### Table of volume per atom and minimum direct gap for crystals that contain lead

The table below lists 8 crystals that contain lead with their volume per atom and minimum direct gap, all calculated with r2SCAN+SOC in VASP 6.6.1.

| crystal | structure | volume per atom (Å³) | minimum direct gap (eV) |
|---|---|---|---|
| PbTiO3 | cubic perovskite | 12.12 | 1.9 |
| PbTiO3 | P4mm | 13.04 | 2.9 |
| HfPbO3 | cubic perovskite | 13.89 | 2.6 |
| SiPbC2 | P-4m2 | 13.95 | 1.1 |
| ZnPb3S4 | R-3m | 23.58 | 0.5 |
| PbS | rock salt | 26.36 | 0.3 |
| PbSe | rock salt | 29.17 | 0.2 |
| MgPb4Te3Se2 | I-4m2 | 39.94 | 0.6 |

PbTiO3 (cubic perovskite) sits at the low end with a volume per atom of 12.12 Å³, and MgPb4Te3Se2 at the high end with 39.94 Å³. The volume per atom and the minimum direct gap tend to move in opposite directions in this table.

MgPb4Te3Se2 has a larger volume per atom than PbS (39.94 Å³ vs. 26.36 Å³), yet the minimum direct gap of MgPb4Te3Se2 is larger: 0.6 eV vs. 0.3 eV. The 3 crystals that contain oxygen have a mean volume per atom of 13.02 Å³, against 26.60 Å³ for the rest. Compare HfPbO3 and SiPbC2: almost equal in volume per atom (13.89 Å³ vs. 13.95 Å³), yet the minimum direct gap differs clearly (2.6 eV vs. 1.1 eV).